## Calculated effective electron mass, effective hole mass and minimum direct gap of crystals that contain nitrogen

Below are the effective electron mass, effective hole mass and minimum direct gap of 9 crystals that contain nitrogen, each obtained from an LDA calculation in FLEUR. Before these calculations, each structure was relaxed with r2SCAN.

| crystal | electron mass (mₑ) | hole mass (mₑ) | minimum direct gap (eV) |
|---|---|---|---|
| InBN2 (P-4m2) | 0.17 | 0.31 | 0.82 |
| Sc2AlIn3N6 (C2/m) | 0.22 | 0.48 | 2.35 |
| NaNbN2 (R-3m) | 0.61 | 0.31 | 1.29 |
| NaTaN2 (R-3m) | 0.60 | 0.34 | 1.80 |
| Sc2AlN3 (C2/m) | 0.20 | 0.31 | 0.36 |
| NaSbN2 (R-3m) | 0.20 | 1.73 | 2.03 |
| AlN (wurtzite) | 0.31 | 0.68 | 4.27 |
| ScInN2 (Pmn2_1) | 0.34 | 1.11 | 1.59 |
| AlGa5N6 (R3) | 0.20 | 0.48 | 2.28 |

A larger effective hole mass mostly goes with a larger minimum direct gap in this table. Compare ScInN2 and Sc2AlIn3N6: effective hole mass 1.11 mₑ against 0.48 mₑ, minimum direct gap 1.59 eV against 2.35 eV. Despite the larger effective hole mass, ScInN2 has the smaller minimum direct gap. NaSbN2 compared with AlN is an exception too. Although the effective hole mass of NaSbN2 is larger (1.73 mₑ against 0.68 mₑ), its minimum direct gap is smaller: 2.03 eV against 4.27 eV.